## Calculated density of states near the Fermi level, work function and net spin moment per atom of films with (111) faces

The table below lists the density of states near the Fermi level, work function and net spin moment per atom of 6 films with (111) faces, all calculated with WC in SIESTA. The crystal structures had already been relaxed with PBEsol before these calculations were done.

```
crystal         crystal structure                    film  DOS within 0.2 eV of the Fermi level (states/eV per atom)  work function (eV)  net moment per atom (μB)
Rb2OsBr6(111)               Fm-3m                   6.0 Å                                                        0.6               4.817                       0.2
MnNi3(111)                      –  8 Å, Ni at the surface                                                        1.1               4.802                       1.3
Fe3Pt(111)             Cu3Au type                   8.5 Å                                                        1.1               4.752                       2.2
Mn3Ge(111)             Cu3Au type                   6.2 Å                                                        1.3               4.452                       1.4
Mn2Ni3Pd3(111)                  –  8 Å, Pd at the surface                                                        1.0               5.155                       1.2
Mn2Co3Ni3(111)                  –  8 Å, Co at the surface                                                        1.2               4.929                       1.6
```

On the whole, crystals with a higher density of states near the Fermi level also have a larger net spin moment per atom, although the pattern is not perfect. Mn3Ge(111) goes against this. Its density of states near the Fermi level is higher than that of Fe3Pt(111) (1.3 states/eV per atom against 1.1 states/eV per atom), yet its net spin moment per atom is smaller (1.4 μB against 2.2 μB). Of the crystals in the table, Fe3Pt(111) has the largest net spin moment per atom (2.2 μB) and Rb2OsBr6(111) has the smallest net spin moment per atom (0.2 μB).